**Formation energy and density for crystals of space group P6_3/mmc that contain silicon**

For 8 crystals of space group P6_3/mmc that contain silicon, the table lists formation energy and density as calculated at the LDA level in SIESTA.

```
crystal  formation energy (eV/atom)  density (g/cm³)
SiO2                         -2.954              2.0
Al3Si                         0.101              3.0
SiS2                         -0.461              3.0
NiSi                         -0.002              4.9
AgSiB                         0.411              6.0
LiSiPb                        0.061              6.6
NiSiGe                        0.370              6.6
OsSi                          0.531             10.7
```

I find the largest value of formation energy for OsSi, 0.531 eV/atom, and the smallest for SiO2, -2.954 eV/atom. I see a general tendency for formation energy and density to increase together. Al3Si goes against this. Its formation energy is higher than that of NiSi (0.101 eV/atom against -0.002 eV/atom), yet its density is lower (3.0 g/cm³ against 4.9 g/cm³).